**Results for crystals of space group I-4m2: electronic permittivity and Young's modulus**

The table lists 7 crystals of space group I-4m2 with their electronic permittivity and Young's modulus. We calculated these values with PBE, using the unnamed code.

```
crystal     electronic relative permittivity  Young's modulus (GPa)
LuNbSiGeO8                             4.715                  227.3
AlGa4P5                               10.054                  124.2
Al3As2P                                8.996                  105.9
KGaF4                                  1.948                   19.6
RbGaF4                                 1.946                   16.5
KAlF4                                  1.820                   12.6
CsGaF4                                 1.985                   11.2
```

In most cases, the crystals with a higher Young's modulus also have a higher electronic permittivity. Compare RbGaF4 with CsGaF4. The Young's modulus is higher for RbGaF4 (16.5 GPa against 11.2 GPa). The electronic permittivity is lower for RbGaF4 (1.946 against 1.985). AlGa4P5 has the highest electronic permittivity in the table, at 10.054. KAlF4 has the lowest, at 1.820.